For 13 point defects in crystals that contain zinc, change in volume per atom and distance to the site's neighbours were calculated with optB88-vdW using SIESTA. The results are given below.

```
crystal    crystal structure                                                              defect  change in volume (%)  mean distance to neighbours (Å)
Zn2Cd3Te5               Imm2                                                              20% Cl                -2.858                             2.61
ZnAg3               P6_3/mmc                                                            16.7% Cu                -0.642                             2.86
MgZnCdS3                P3m1                                          In-doped, cell of 36 atoms                 1.243                             2.63
ZnO                rock salt                                                               25% N                 0.073                             2.15
ZnCdO2                  P3m1                                          In-doped, cell of 36 atoms                 0.519                             2.10
ZnCdHgS3                P3m1  In-doped, +2% biaxial strain in the (0001) plane, cell of 24 atoms                 1.821                             2.64
MgZn2CdS4                R3m                                          In-doped, cell of 32 atoms                 2.937                             2.66
Li3Zn                  Fm-3m                                          As-doped, cell of 32 atoms                -1.491                             2.66
ZnTe                     R3m                       25% Cl, +2% biaxial strain in the (111) plane                -1.116                             2.66
CdZnS2                  P3m1                                                              25% Sb                 0.552                             2.74
Li2ZnCl4              spinel                                          Te-doped, cell of 28 atoms                 3.668                             2.78
MgZn2O3                   R3                                                            16.7% Cl                13.734                             2.51
Mg7ZnO8                 P2/m                                                            7.14% Li                -0.573                             2.17
```

In this table, change in volume per atom and distance to the site's neighbours appear unrelated. ZnAg3 with 16.7% Cu has the largest distance to the site's neighbours, at 2.86 Å. In-doped ZnCdO2 has the smallest, at 2.10 Å.